# Calculated surface energy and mean nearest-neighbour distance of films with (311) faces

The table lists the surface energy and mean nearest-neighbour distance of 11 films with (311) faces, calculated with PET-OMAD-S in UPET 0.3.1.

```
crystal	crystal structure	film	surface energy (J/m²)	mean nearest-neighbour distance (Å)
Sr(311)	bcc	5.1 Å	0.36	3.985
In(311)	fcc	9.7 Å	0.45	3.148
LiCd(311)	Fd-3m	7.8 Å	0.80	2.741
Al(311)	fcc	10.9 Å	1.11	2.778
Al2Pt(311)	antifluorite	10.7 Å	1.82	2.484
Pd(311)	fcc	10.5 Å	1.83	2.669
SrB6(311)	Pm-3m	3.8 Å	2.13	1.824
Nb(311)	bcc	5.5 Å	2.55	2.690
Rh(311)	fcc	12.5 Å	2.66	2.610
Ru(311)	fcc	13.5 Å	3.29	2.586
W(311)	bcc	13.9 Å	3.93	2.641
```

Crystals with a higher surface energy generally have a smaller mean nearest-neighbour distance, though not without exception. W(311) does not follow this pattern: its surface energy is higher than that of SrB6(311) (3.93 J/m² against 2.13 J/m²), yet its mean nearest-neighbour distance is larger (2.641 Å against 1.824 Å). Likewise, Nb(311) has a higher surface energy than Al2Pt(311) (2.55 J/m² and 1.82 J/m² respectively), although its mean nearest-neighbour distance, 2.690 Å, is larger than the 2.484 Å found for Al2Pt(311). Of the crystals listed, Sr(311) has the largest mean nearest-neighbour distance (3.985 Å) and SrB6(311) the smallest (1.824 Å).